This table gives 8 crystals of space group I4_1/amd with their Fermi velocity and density of states near the Fermi level, calculated in FLEUR MaX-R8.1 with WC. Structures were relaxed beforehand with PBEsol. Mean atomic mass is taken from the formula alone.

<table>
<tr><th>crystal</th><th>mean atomic mass (u)</th><th>mean Fermi velocity (×10⁵ m/s)</th><th>DOS within 0.2 eV of the Fermi level (states/eV per atom)</th></tr>
<tr><td>In</td><td>115</td><td>13.1</td><td>0.5</td></tr>
<tr><td>Sb</td><td>122</td><td>13.7</td><td>0.5</td></tr>
<tr><td>Bi</td><td>209</td><td>14.8</td><td>0.5</td></tr>
<tr><td>Ge</td><td>73</td><td>13.5</td><td>0.4</td></tr>
<tr><td>AgSn</td><td>113</td><td>10.5</td><td>0.4</td></tr>
<tr><td>AlAg</td><td>67</td><td>10.1</td><td>0.4</td></tr>
<tr><td>LiAg</td><td>57</td><td>8.9</td><td>0.3</td></tr>
<tr><td>AlPt</td><td>111</td><td>9.9</td><td>0.2</td></tr>
</table>

On the whole, Fermi velocity follows density of states near the Fermi level: the higher the density of states near the Fermi level, the higher the Fermi velocity, with exceptions. In and Ge go against this: In has the higher density of states near the Fermi level (0.5 states/eV per atom against 0.4 states/eV per atom) but the lower Fermi velocity (13.1 ×10⁵ m/s against 13.5 ×10⁵ m/s). The 3 crystals that contain silver have a mean Fermi velocity of 9.8 ×10⁵ m/s, the rest 13.0 ×10⁵ m/s.